Calculated work function and surface energy of films with (100) faces

Using PBE as implemented in SIESTA, the work function and surface energy of 19 films with (100) faces were calculated. The results are shown below.

| crystal | crystal structure | film | work function (eV) | surface energy (J/m²) |
|---|---|---|---|---|
| W2Mo(100) | C2/m | 14.3 Å | 3.385 | 3.8 |
| Ti2N(100) | rutile | 19.8 Å | 2.441 | 3.0 |
| FeNi(100) | P4/nmm | 3.7 Å | 3.775 | 2.8 |
| Zr6CN5(100) | C2/m | 4.9 Å | 2.392 | 2.7 |
| Ti2CoNiSi2(100) | Pmn2_1 | 5.5 Å | 4.212 | 2.6 |
| TaV(100) | Cmmm | 8.0 Å | 3.002 | 2.6 |
| PdPt(100) | C2/m | 4.6 Å | 5.434 | 1.6 |
| ZrTi5N6(100) | C2/m | 13.0 Å | 2.895 | 1.6 |
| TiGa3(100) | I4/mmm | 5.7 Å | 4.096 | 1.4 |
| ZrPtGe2(100) | Pmn2_1 | 8.2 Å | 3.942 | 1.2 |
| CrMoO4(100) | Cmmm | 13.0 Å | 5.561 | 1.0 |
| Nb2As3P(100) | C2/m | 4.6 Å | 4.556 | 0.9 |
| TiWO4(100) | I-4m2 | 7.9 Å | 3.827 | 0.8 |
| BaSi(100) | Cmcm | 5.0 Å | 0.159 | 0.8 |
| CoPtSiGe(100) | P2_1 | 4.8 Å | 4.704 | 0.8 |
| BaCoCuAs2(100) | I-4m2 | 8.3 Å | 3.416 | 0.8 |
| KMnP(100) | P4/nmm | 5.7 Å | 2.250 | 0.7 |
| SrCu2Sb2(100) | P4/nmm | 4.6 Å | 3.731 | 0.6 |
| Pb2SeS(100) | Pmmn | 6.5 Å | 4.228 | 0.6 |

FeNi(100) and SrCu2Sb2(100) have nearly the same work function, 3.775 eV and 3.731 eV, but clearly different surface energies, 2.8 J/m² and 0.6 J/m². For the crystals listed, the work function and the surface energy appear to be unrelated in any clear way. Averaged over the 3 crystals that contain nitrogen, the surface energy is 2.4 J/m², compared with 1.4 J/m² for the rest.